The table lists the density of states near the Fermi level and work function of 12 films that contain niobium. All values were calculated with PBEsol in VASP.

```
crystal           crystal structure                     film  DOS within 0.2 eV of the Fermi level (states/eV per atom)  work function (eV)
Ta2Nb7(111)                       –   8 Å, Ta at the surface                                                        1.2               3.913
Ta2NbWMo2(010)                 Cmm2                    6.9 Å                                                        1.0               4.829
NbAs2(110)                   I4/mmm                    9.6 Å                                                        0.4               4.314
HfTiNbN3(110)                  I4mm                    6.6 Å                                                        0.5               2.697
TiNbN2(11-20)                 P-6m2                    4.4 Å                                                        0.6               3.839
NbSbF(11-20)                    R3m                    7.6 Å                                                        0.6               4.830
Nb2GaRh(110)                   Pmmm                    6.9 Å                                                        0.8               4.760
Ta5Nb(100)                     P2/m                    8.5 Å                                                        1.3               3.897
NbSiAs(100)                       –  10 Å, As at the surface                                                        0.4               4.506
Nb3Co2Mo(110)                  Fmm2                    6.4 Å                                                        1.2               4.339
ZrTiNbN3(11-20)                P3m1                    9.3 Å                                                        0.4               3.093
Ta2Nb3Mo4(10-10)                  –  12 Å, Ta at the surface                                                        0.9               3.886
```

A crystal's density of states near the Fermi level gives no clear hint of its work function in this set. Split the table into the 4 crystals that contain tantalum and the others. The mean density of states near the Fermi level is 1.1 states/eV per atom in the first group. It is 0.6 states/eV per atom in the second.